# Table of density of states near the Fermi level, density and mean nearest-neighbour distance for crystals that contain ruthenium

Listed below are 11 crystals that contain ruthenium with their density of states near the Fermi level, density and mean nearest-neighbour distance, all calculated with LDA using VASP.

```
crystal               DOS within 0.2 eV of the Fermi level (states/eV per atom)  density (g/cm³)  mean nearest-neighbour distance (Å)
AgPtRu3 (R3m)                                                              1.03             14.3                                2.625
RhRu2 (C2/c)                                                               0.83             12.8                                2.619
NbAlPtRu (P4mm)                                                            0.69             11.9                                2.601
CuRuMo2 (Cmmm)                                                             0.67             10.9                                2.643
RuSn2 (I4/mcm)                                                             0.63              9.9                                2.758
Zr2Ru3MoSi3 (Amm2)                                                         0.56              8.3                                2.505
ZnPdRuPb (P4mm)                                                            0.42             12.7                                2.683
Al2Ru (antifluorite)                                                       0.40              5.3                                2.501
Al6CuRu (P-6m2)                                                            0.37              4.6                                2.473
Ni3RuSi3Ge (Pm)                                                            0.24              7.3                                2.303
NbAlRu2 (Heusler)                                                          0.09              9.5                                2.637
```

Among these crystals, the density of states near the Fermi level is highest for AgPtRu3 (1.03 states/eV per atom) and lowest for NbAlRu2 (0.09 states/eV per atom). As a tendency, the density of states near the Fermi level increases with the density.

NbAlRu2 and Al2Ru are one exception to this tendency: NbAlRu2 has the higher density (9.5 g/cm³ against 5.3 g/cm³), yet its density of states near the Fermi level is lower (0.09 states/eV per atom against 0.40 states/eV per atom). The tendency likewise fails for ZnPdRuPb and CuRuMo2. With 12.7 g/cm³, ZnPdRuPb exceeds CuRuMo2 (10.9 g/cm³) in density, yet the density of states near the Fermi level of ZnPdRuPb (0.42 states/eV per atom) is lower than that of CuRuMo2 (0.67 states/eV per atom). Averaged over the 4 crystals that contain aluminium, the density of states near the Fermi level is 0.39 states/eV per atom. The remaining crystals average 0.63 states/eV per atom. RhRu2 and ZnPdRuPb have nearly the same density (12.8 g/cm³ and 12.7 g/cm³) but clearly different densities of states near the Fermi level (0.83 states/eV per atom and 0.42 states/eV per atom).